The table lists the density of states near the Fermi level, defect formation energy and maximum shift of a host atom of 10 boron interstitials. All values were calculated with PBEsol in VASP.

```
crystal    crystal structure                            defect  DOS within 0.4 eV of the Fermi level (states/eV per atom)  defect formation energy (eV)  max. shift of a host atom (Å)
HfZn2            cubic Laves  B interstitial, cell of 25 atoms                                                        0.7                         1.357                            0.6
YRh2             cubic Laves  B interstitial, cell of 25 atoms                                                        0.7                         1.351                            0.6
Li11Mg                 P-6m2  B interstitial, cell of 49 atoms                                                        0.4                         1.632                            0.1
WN                   WC type  B interstitial, cell of 37 atoms                                                        0.4                         3.073                            0.8
NiH                rock salt  B interstitial, cell of 33 atoms                                                        0.4                         1.077                            1.6
ZrTiN2                  R-3m  B interstitial, cell of 33 atoms                                                        0.3                         4.323                            1.3
LaYCu2Sb4               P4mm  B interstitial, cell of 33 atoms                                                        0.3                         2.453                            0.3
TaB                     Cmcm  B interstitial, cell of 29 atoms                                                        0.2                         5.791                            0.5
AlPt                   P2_13  B interstitial, cell of 33 atoms                                                        0.2                         2.674                            0.3
YB6                    Pm-3m  B interstitial, cell of 29 atoms                                                        0.1                         3.914                            0.6
```

Of all entries, the B interstitial in NiH shows the largest maximum shift of a host atom (1.6 Å). The smallest maximum shift of a host atom belongs to the B interstitial in Li11Mg (0.1 Å). Knowing the maximum shift of a host atom of a crystal in this table says little about its density of states near the Fermi level.